For 11 crystals with the spinel structure that contain oxygen, the volume per atom, band gap and net spin moment per atom were calculated with PBE. The calculations were done in VASP 6.6.1. The table shows the results. The mean atomic mass depends only on the chemical formula. It is therefore not a calculated property.

```
crystal	volume per atom (Å³)	mean atomic mass (u)	band gap (eV)	net moment per atom (μB)
MnCr2O4	10.819	31.85	1.2	0.14
MgCr2O4	10.662	27.47	1.0	0.86
Ga2CoO4	10.766	37.48	0.8	0.00
CoRh2O4	11.198	46.96	0.5	0.43
Fe2SiO4	10.038	29.11	0.0	1.14
ZnNi2O4	10.141	35.25	0.0	0.29
Ni2CuO4	9.867	34.99	0.0	0.13
CrGa2O4	11.157	36.49	0.0	0.00
Cu2SnO4	11.785	44.26	0.0	0.29
AlFe2O4	10.375	28.95	0.0	1.29
CdFe2O4	12.233	41.16	0.0	1.36
```

In most cases, a higher mean atomic mass goes with a larger volume per atom. Comparing Ni2CuO4 and MgCr2O4 shows an exception. The mean atomic mass is higher for Ni2CuO4 (34.99 u) than for MgCr2O4 (27.47 u). The volume per atom, however, is smaller for Ni2CuO4 (9.867 Å³) than for MgCr2O4 (10.662 Å³).